### The band gap and maximum atomic spin moment of crystals of three elements

Each of the 10 crystals of three elements below appears with its band gap and maximum atomic spin moment. The values come from calculations with LDA in SIESTA 5.4.2. We take the geometries from an earlier relaxation with r2SCAN+rVV10.

```
crystal         band gap (eV)  max. spin moment of an atom (μB)
CrSiSe3 (R-3)            0.57                             3.005
CrPS4 (C2/m)             0.49                             2.926
ScFeO3 (P4mm)            0.49                             3.691
CrSiS3 (R-3)             0.46                             2.872
CrSiTe3 (R-3)            0.44                             3.116
BiFeO3 (P4mm)            0.31                             3.695
NiPS3 (C2/m)             0.25                             0.952
TiV2S6 (P-31m)           0.00                             0.556
ReWTe4 (P-6m2)           0.00                             0.125
ReWTe4 (P-3m1)           0.00                             0.000
```

Crystals with a larger band gap tend to have a larger maximum atomic spin moment as well. CrPS4 and BiFeO3 run against this trend: CrPS4 has the larger band gap (0.49 eV against 0.31 eV), yet its maximum atomic spin moment is smaller, 2.926 μB against 3.695 μB. Averaged over the 4 crystals that contain chromium, the maximum atomic spin moment comes to 2.980 μB, compared with 1.503 μB for the rest. The maximum atomic spin moment climbs step by step as one element descends its group: CrSiS3 2.872 μB, CrSiSe3 3.005 μB, CrSiTe3 3.116 μB. Band gaps calculated with LDA are usually smaller than measured ones.